### Crystals that contain sulfur: band gap and mean nearest-neighbour distance

The following table contains calculated values of the band gap and mean nearest-neighbour distance for 17 crystals that contain sulfur. The calculations were carried out in VASP 6.6.1 with LAK. The mean atomic mass is determined by the formula alone and does not come from the calculations.

| crystal | structure | band gap (eV) | mean nearest-neighbour distance (Å) | mean atomic mass (u) |
|---|---|---|---|---|
| BeS | zinc blende | 4.1 | 2.1185 | 20.54 |
| Cs2CdSeSO6 | R3m | 3.7 | 1.9758 | 53.20 |
| ZnS | wurtzite | 3.1 | 2.3642 | 48.72 |
| ZnS | P6_3mc | 3.0 | 2.3619 | 48.72 |
| MgCdS2 | P3m1 | 2.7 | 2.4870 | 50.21 |
| Au2S | Pn-3m | 2.4 | 2.3184 | 142.00 |
| IrSbS | P2_13 | 1.9 | 2.5254 | 115.35 |
| Mg3ZnS4 | P4/mmm | 1.8 | 2.5781 | 33.32 |
| CdS | P6_3mc | 1.8 | 2.5859 | 72.23 |
| ScTlS2 | P6_3/mmc | 1.4 | 2.7899 | 78.36 |
| Pb2SeS | P4/mmm | 1.1 | 3.0972 | 131.36 |
| Y2AsPS8 | I-4m2 | 1.0 | 2.2222 | 45.02 |
| NaNbS2 | P6_3/mmc | 0.9 | 2.6090 | 45.00 |
| CdHg2S3 | P3m1 | 0.4 | 2.6028 | 101.63 |
| Hg2S | Pn-3m | 0.0 | 2.6768 | 144.41 |
| HfS | WC type | 0.0 | 2.6245 | 105.28 |
| SrSnS3 | cubic perovskite | 0.0 | 2.7197 | 60.50 |

For most entries, a larger mean nearest-neighbour distance is accompanied by a smaller band gap. An exception is found in IrSbS and Y2AsPS8: IrSbS has the larger mean nearest-neighbour distance of the two (2.5254 Å against 2.2222 Å), yet its band gap is larger than that of Y2AsPS8 (1.9 eV against 1.0 eV). Similarly, the tendency is not reproduced in the comparison of ScTlS2 with CdHg2S3. Of the two, ScTlS2 has the larger mean nearest-neighbour distance (2.7899 Å, compared with 2.6028 Å for CdHg2S3), while its band gap (1.4 eV) is larger than that of CdHg2S3 (0.4 eV). Although the mean nearest-neighbour distance of CdS (2.5859 Å) is close to that of HfS (2.6245 Å), their band gap differs clearly: 1.8 eV against 0.0 eV.